Listed here are 10 crystals of space group P-3m1 that contain nitrogen together with their Young's modulus, maximum zone-centre phonon frequency without LO shift and lattice parameter a, each value having been calculated at the MACE-MPA-0 level in MACE.

| crystal | Young's modulus (GPa) | max. phonon at Γ, no LO shift (cm⁻¹) | a (Å) |
|---|---|---|---|
| Zr8Al2C3N3 | 269 | 553 | 3.2993 |
| Zr2HfCN2 | 398 | 519 | 3.2644 |
| ZrHf5C2N4 | 398 | 603 | 3.2478 |
| Zr2HfN3 | 332 | 481 | 3.2383 |
| Hf4Cr2BN | 110 | 391 | 3.2209 |
| Hf3Nb2SiN6 | 248 | 510 | 3.1245 |
| HfCrN2 | 211 | 434 | 3.0746 |
| Ti4CN3 | 400 | 630 | 3.0005 |
| ZrWN2 | 288 | 450 | 2.9933 |
| RuMoN2 | 303 | 473 | 2.8447 |

- The maximum zone-centre phonon frequency without LO shift is highest for Ti4CN3, with 630 cm⁻¹, and lowest for Hf4Cr2BN, with 391 cm⁻¹.
- As a rule, those crystals whose maximum zone-centre phonon frequency without LO shift is higher also have a Young's modulus that is higher.
- Not every crystal fits. Zr8Al2C3N3 has a higher maximum zone-centre phonon frequency without LO shift than Zr2HfN3 (553 cm⁻¹ against 481 cm⁻¹), but a lower Young's modulus (269 GPa against 332 GPa).
- A similar maximum zone-centre phonon frequency without LO shift does not imply a similar Young's modulus: Zr2HfCN2 and Hf3Nb2SiN6 have maximum zone-centre phonon frequencies without LO shift of 519 cm⁻¹ and 510 cm⁻¹ but Young's moduli of 398 GPa and 248 GPa.